Point defects in crystals that contain antimony: calculated density of states near the Fermi level and change in volume per atom

We calculated the density of states near the Fermi level and change in volume per atom for 15 point defects in crystals that contain antimony and collected the results in the table below. The method was PBE, and the program was CP2K 2026.2.

| crystal | crystal structure | defect | DOS within 0.4 eV of the Fermi level (states/eV per atom) | change in volume (%) |
|---|---|---|---|---|
| AlIn5Sb4N2 | Pm | 10% Ge | 0.23 | −0.7 |
| Al2B3Sb5 | Imm2 | 20% Te | 0.20 | 1.1 |
| Cu3SbSe4 | I-42m | Ge-doped, cell of 32 atoms | 0.46 | −1.9 |
| Sb | C2/m | 3.12% Sn, −1% biaxial strain in the (10-10) plane | 0.23 | −0.5 |
| NbSb2 | C2/m | 16.7% W | 0.31 | −0.9 |
| GaInSbAs | P3m1 | 11.1% Sn | 0.16 | 0.9 |
| CaZn2Sb2 | P-3m1 | Bi-doped, cell of 30 atoms | 0.15 | 0.9 |
| MnPtSb | half-Heusler | Pb-doped, cell of 24 atoms | 0.37 | 0.5 |
| Sr4Sn2BiSbP4 | I4mm | Ba-doped, cell of 24 atoms | 0.32 | 1.5 |
| ZnGeSb2 | P-4m2 | In-doped, cell of 32 atoms | 0.43 | 1.4 |
| In2SbP | R3m | 14.3% Si | 0.15 | 0.0 |
| Hf2GaSb3 | P-4m2 | 25% W | 0.39 | −3.2 |
| LiZnSb | P4/nmm | 25% Ge, +0.5% biaxial strain in the (100) plane | 0.21 | −3.3 |
| PtSb2 | Pa-3 | 6.25% Bi | 0.21 | 0.8 |
| AlInSbP | R3m | 14.3% Ge | 0.14 | −2.1 |

We looked for a trend between the change in volume per atom and the density of states near the Fermi level and did not find one in this table. Averaged over the 4 crystals that contain indium, the density of states near the Fermi level was 0.17 states/eV per atom. Averaged over the others, it was 0.30 states/eV per atom.